Calculated density and density of states near the Fermi level of crystals that contain copper

This table collects calculated density and density of states near the Fermi level for 12 crystals that contain copper, obtained with PBE in the unnamed code.

```
crystal     structure  density (g/cm³)  DOS within 0.2 eV of the Fermi level (states/eV per atom)
Be3CuO4          Amm2             3.79                                                       0.31
InCoCuSb       Pmn2_1             8.22                                                       0.63
Ba2CuI2Cl4     I4/mmm             3.87                                                       0.30
AlCu          WC type             5.48                                                       0.24
Ga3Cu3Sn2        P4mm             7.31                                                       0.40
In4Cu          I4/mmm             7.36                                                       0.40
Cu3Se2        P-42_1m             6.48                                                       0.85
Co2CuPd          P4mm             9.64                                                       0.89
InCu           P4/mmm             8.31                                                       0.37
Cu2GeSe3         Imm2             5.40                                                       0.17
NiCuAgPd           Cm             9.87                                                       0.93
AlCu3            Pmmn             7.23                                                       0.33
```

Among these crystals, the density of states near the Fermi level is highest for NiCuAgPd (0.93 states/eV per atom) and lowest for Cu2GeSe3 (0.17 states/eV per atom). Crystals with a higher density of states near the Fermi level tend to have a higher density. The tendency does not hold for Cu3Se2 and InCu. Although Cu3Se2 has a higher density of states near the Fermi level, 0.85 states/eV per atom against 0.37 states/eV per atom, its density of 6.48 g/cm³ is lower than the 8.31 g/cm³ of InCu. The tendency likewise fails for Be3CuO4 and AlCu. With 0.31 states/eV per atom, Be3CuO4 exceeds AlCu (0.24 states/eV per atom) in density of states near the Fermi level, yet the density of Be3CuO4 (3.79 g/cm³) is lower than that of AlCu (5.48 g/cm³).

Volumes from PBE are usually slightly larger than measured volumes. Densities from PBE are correspondingly slightly too low. A calculated result does not prove that a crystal can be made. Some of the crystals in this set exist only on paper.